## A table of band gap and lattice parameter a for crystals of space group Pmmm that contain nitrogen

We start with a table of 10 crystals of space group Pmmm that contain nitrogen. Its columns show the band gap and lattice parameter a, each calculated with the unnamed plane-wave code at the r2SCAN level.

```
crystal	band gap (eV)	a (Å)
Y3Sc4GaN8	0.6	3.285
Sc3InN4	1.1	3.216
Hf3VN4	0.0	3.184
Hf3NbN4	0.0	3.178
Hf3TiN4	0.0	3.165
Sc3GaN4	0.9	3.138
Sc3AlN4	0.7	3.102
Ti3NbN4	0.0	3.020
Ti4CN3	0.0	3.008
Al3InN4	3.3	2.962
```

In this table, the band gap and the lattice parameter a show no clear relation to each other. The 3 crystals that contain titanium have a mean band gap of 0.0 eV, while the rest have a mean of 0.9 eV.